# The densities of states near the Fermi level of crystals of space group Pmn2_1

For 10 crystals of space group Pmn2_1 I calculated the densities of states near the Fermi level with LDA, running the calculations in SIESTA. The results are in the table that follows. The geometries were fixed in advance by a relaxation with PBE, and these calculations used them as they were. The mean atomic mass is given by the formula and does not depend on the calculations.

| crystal | DOS within 0.2 eV of the Fermi level (states/eV per atom) | mean atomic mass (u) |
|---|---|---|
| NiAgSnSb | 0.53 | 101.76 |
| CoNiSi2 | 0.36 | 43.45 |
| FeAgSnSb | 0.86 | 101.05 |
| NiPtSi2 | 0.27 | 77.49 |
| AgPtSnSb | 0.48 | 135.86 |
| ZrTiSi2 | 0.30 | 48.82 |
| ZrHfN | 0.47 | 94.57 |
| CoAgSnSb | 0.68 | 101.82 |
| Al2NiPt | 0.35 | 76.93 |
| NiIrSi2 | 0.19 | 76.77 |

Crystals with a higher density of states near the Fermi level mostly have a higher mean atomic mass as well. The tendency does not hold for CoNiSi2 and NiPtSi2. The density of states near the Fermi level of CoNiSi2 is 0.36 states/eV per atom and that of NiPtSi2 is 0.27 states/eV per atom, but the mean atomic mass of CoNiSi2, 43.45 u, is lower than the 77.49 u of NiPtSi2.